For 6 crystals that contain silicon I computed the formation energy, heat capacity at 300 K and elastic constant C12 with PET-OMAD-S in UPET. The table gives the results.

<table>
<tr><th>crystal</th><th>structure</th><th>formation energy (eV/atom)</th><th>isobaric heat capacity at 300 K (J/(K·mol of atoms))</th><th>C12 (GPa)</th></tr>
<tr><td>SiGe</td><td>zinc blende</td><td>0.01</td><td>21.7</td><td>54.38</td></tr>
<tr><td>Si5C</td><td>I-4m2</td><td>0.19</td><td>18.8</td><td>53.50</td></tr>
<tr><td>SiC</td><td>wurtzite</td><td>-0.27</td><td>13.7</td><td>112.75</td></tr>
<tr><td>LaRh2Si2</td><td>I4/mmm</td><td>-1.11</td><td>22.7</td><td>112.95</td></tr>
<tr><td>LaRu2Si2</td><td>I4/mmm</td><td>-0.86</td><td>22.5</td><td>125.66</td></tr>
<tr><td>Si3Ge</td><td>P3m1</td><td>0.01</td><td>20.9</td><td>54.89</td></tr>
</table>

As a tendency, the crystals whose elastic constant C12 is higher have a lower formation energy. Compared with LaRh2Si2, LaRu2Si2 has a higher elastic constant C12 (125.66 GPa against 112.95 GPa) and still a formation energy that is higher (-0.86 eV/atom against -1.11 eV/atom).